This table covers 10 films with (100) faces. Its columns hold the ionisation energy and band gap, which we obtain from WC calculations in GPAW. The calculations start from crystal structures that PBE has already relaxed.

```
crystal        crystal structure    film  ionisation energy (eV)  band gap (eV)
BiF3(100)                   Pnma   9.8 Å                   7.335          4.275
AlGaO3(100)                 C2/m  17.7 Å                   7.034          2.855
HfTiO4(100)                 P2_1  14.8 Å                   7.320          2.344
TiO2(100)                 rutile  11.6 Å                   7.644          1.913
KNaSe(100)                  Pnma   8.1 Å                   3.442          1.768
Ga4InAs5(100)               Imm2   4.1 Å                   5.262          1.503
Ga3In2P5(100)               Imm2   8.0 Å                   5.318          1.407
Si2GeC(100)               Pmn2_1   3.4 Å                   4.854          0.804
Ga3SbAsP(100)               Imm2   8.2 Å                   4.694          0.615
InTe(100)                 I4/mcm  12.9 Å                   4.978          0.325
```

Of all entries, TiO2(100) shows the highest ionisation energy (7.644 eV), while KNaSe(100) shows the lowest ionisation energy (3.442 eV). Crystals with a higher ionisation energy mostly have a larger band gap as well. Compare InTe(100) and KNaSe(100). The ionisation energy of InTe(100) is higher, 4.978 eV against 3.442 eV, but its band gap is smaller: 0.325 eV against 1.768 eV. The mean ionisation energy comes to 7.333 eV for the 3 crystals that contain oxygen, against 5.126 eV for the rest. With an ionisation energy of 7.335 eV for BiF3(100) and 7.320 eV for HfTiO4(100), the two are close. Their band gap is not: 4.275 eV and 2.344 eV.